### Calculated band gaps of crystals of space group Fm-3m

VASP 6.6.1 calculations with G0W0@PBE provided the band gaps of the 17 crystals of space group Fm-3m in the table. Before these calculations, the structures had been relaxed with r2SCAN. The column of mean atomic mass depends only on the formula of each crystal, not on the calculations.

```
crystal,band gap (eV),mean atomic mass (u)
ZrHfPb2O6,2.496,78
Cs2SnCl6,5.255,66
Cs2ZrCl6,6.370,63
ZrSn2PbO6,2.236,63
Cs2TiCl6,4.979,58
Ba2TaAlO6,5.135,58
Ba2YNbO6,4.506,55
Sr2ZrHfO6,5.069,54
Ba2CaMoO6,3.555,51
NaLaSn2O6,3.175,50
Rb2TiCl6,4.797,48
K2TaNbO6,2.724,45
Rb2PdF6,6.090,43
Rb2GeF6,10.670,40
K2TiCl6,4.618,38
Rb2SiF6,11.476,35
Mg2FeH6,2.964,12
```

In this table the band gap and the mean atomic mass show no clear relation. The largest and smallest values of the band gap are those of Rb2SiF6 (11.476 eV) and ZrSn2PbO6 (2.236 eV). The 3 crystals that contain fluorine have a mean band gap of 9.412 eV, the others a mean of 4.134 eV. The band gap increases at every step of the series K2TiCl6 4.618 eV, Rb2TiCl6 4.797 eV, Cs2TiCl6 4.979 eV, where a single element moves down its group.

Some of the crystals considered exist only on paper, and calculations of this type do not show whether all of them can be produced.